Films that contain sulfur compared by electron affinity, ionisation energy and minimum direct gap

Values for electron affinity, ionisation energy and minimum direct gap of 8 films that contain sulfur come from HSEsol calculations run in VASP. All structures had been relaxed with LDA before these runs.

| crystal | crystal structure | film | electron affinity (eV) | ionisation energy (eV) | minimum direct gap (eV) |
|---|---|---|---|---|---|
| NaNbSeS(11-20) | P-6m2 | 8.5 Å | 3.58 | 4.05 | 0.64 |
| Fe3Te2S4(001) | – | 8 Å, Te at the surface | 3.98 | 5.32 | 1.55 |
| Fe3Se2S4(001) | – | 8 Å, Se at the surface | 3.97 | 5.84 | 2.00 |
| CdHgSeS(11-20) | R3m | 6.3 Å | 4.04 | 6.09 | 2.06 |
| FeS2(001) | – | 8 Å, S at the surface | 3.80 | 6.04 | 2.28 |
| SnS2(110) | I-42d | 7.6 Å | 4.61 | 6.92 | 2.31 |
| MgSnSeS(11-20) | R3m | 5.9 Å | 3.04 | 5.31 | 2.58 |
| SrS(001) | rock salt | 8.9 Å | 1.83 | 5.18 | 3.35 |

SnS2(110) has the highest ionisation energy (6.92 eV), NaNbSeS(11-20) the lowest (4.05 eV). Crystals with a higher ionisation energy mostly have a larger electron affinity too. An exception: FeS2(001) has a higher ionisation energy than Fe3Te2S4(001) (6.04 eV, 5.32 eV), and still its electron affinity is smaller (3.80 eV, 3.98 eV).